The table below lists maximum gap near the Fermi level, distance to the site's neighbours and change in volume per atom for 16 point defects in crystals that contain silicon, calculated with r2SCAN in GPAW 26.7.0.

```
crystal	crystal structure	defect	max. gap near the Fermi level (eV)	mean distance to neighbours (Å)	change in volume (%)
Si5Ge3	P-43m	10% In	0.3	2.5100	4.045
Si6Ge5C	Cm	20% P	0.5	2.3035	-3.147
Si5Ge7	C2	20% Ga	0.6	2.4307	1.568
Si2GeSnO8	Pm	6.25% F	2.7	2.0367	4.065
Si3N4	Fd-3m	16.7% Sb	2.6	1.9959	11.162
Si3Sn	P-4m2	Ga-doped, cell of 32 atoms	0.3	2.4182	-1.364
Si3Ge3N8	R-3m	S-doped, cell of 28 atoms	1.2	2.2167	5.129
Si4SnC5	P3m1	In-doped, cell of 40 atoms	1.2	2.1301	-0.169
SiGe3	R3m	Al-doped, cell of 28 atoms	0.6	2.4565	0.377
HfSiC2	R3m	7.14% P, +2.25% biaxial strain in the (0001) plane	0.8	2.3811	2.338
Sc2SiGeO7	Cm	14.3% N	2.2	1.7335	2.315
SiGe	wurtzite	C-doped, cell of 48 atoms	0.6	2.0126	-2.810
Si3Ge2Sn	P3m1	Sb-doped, cell of 24 atoms	0.5	2.6055	0.248
Si5SnC6	P31m	P-doped, cell of 36 atoms	2.5	2.2047	3.384
Si11Ge5	Pm	Sb-doped, cell of 32 atoms	0.7	2.5819	1.185
SiC	zinc blende	B-doped, cell of 32 atoms	1.7	1.7546	-2.017
```

The data indicate that a smaller distance to the site's neighbours is usually found alongside a larger maximum gap near the Fermi level. Compared with Si6Ge5C with 20% P, Sb-doped Si11Ge5 has a larger maximum gap near the Fermi level, 0.7 eV against 0.5 eV. Its distance to the site's neighbours, however, is larger: 2.5819 Å against 2.3035 Å. A further exception concerns S-doped Si3Ge3N8 and C-doped SiGe. S-doped Si3Ge3N8 has the larger maximum gap near the Fermi level of the two (1.2 eV against 0.6 eV), yet its distance to the site's neighbours is larger than that of C-doped SiGe (2.2167 Å against 2.0126 Å). Of all entries, Sb-doped Si3Ge2Sn has the largest distance to the site's neighbours (2.6055 Å) and Sc2SiGeO7 with 14.3% N the smallest (1.7335 Å).